# Calculated density and minimum direct gap of crystals that contain phosphorus

Set out below are the density and minimum direct gap of 13 crystals that contain phosphorus. Every value was calculated with CP2K, using rev-vdW-DF2.

| crystal | structure | density (g/cm³) | minimum direct gap (eV) |
|---|---|---|---|
| BPO4 | I-4 | 2.81 | 7.53 |
| BP | zinc blende | 2.98 | 3.48 |
| AlPS4 | P-42c | 2.14 | 2.65 |
| Al3AsP2 | I-4m2 | 2.79 | 1.91 |
| Ca4P2O | I4/mmm | 2.61 | 1.48 |
| Al5GaAs3P3 | P3m1 | 3.26 | 1.31 |
| NaSrP | P-62m | 3.11 | 1.21 |
| GaBP2 | R3m | 3.68 | 1.17 |
| Ga2InP3 | I-4m2 | 4.26 | 0.84 |
| SrZn2P2 | P-3m1 | 4.49 | 0.79 |
| AlIn4P5 | R3m | 4.21 | 0.67 |
| Ga5As3P2 | R3m | 4.68 | 0.40 |
| K2Sn2SbP | P3m1 | 3.85 | 0.31 |

On the whole, crystals with a higher density have a smaller minimum direct gap, though the tendency is not without exceptions. Compare BP with Ca4P2O: the density is higher for BP (2.98 g/cm³, against 2.61 g/cm³), whereas the minimum direct gap is larger (3.48 eV, against 1.48 eV). Likewise, SrZn2P2 has a higher density than K2Sn2SbP (4.49 g/cm³ and 3.85 g/cm³ respectively), but the minimum direct gap of SrZn2P2, at 0.79 eV, is larger than that of K2Sn2SbP, at 0.31 eV. A mean density of 3.97 g/cm³ is found for the 4 crystals that contain gallium, and one of 3.22 g/cm³ for the remaining crystals. With densities of 2.81 g/cm³ and 2.79 g/cm³, BPO4 and Al3AsP2 are hardly distinguishable in this respect, yet the minimum direct gap is 7.53 eV for the one and 1.91 eV for the other. The density ranges from 2.14 g/cm³ for AlPS4 to 4.68 g/cm³ for Ga5As3P2.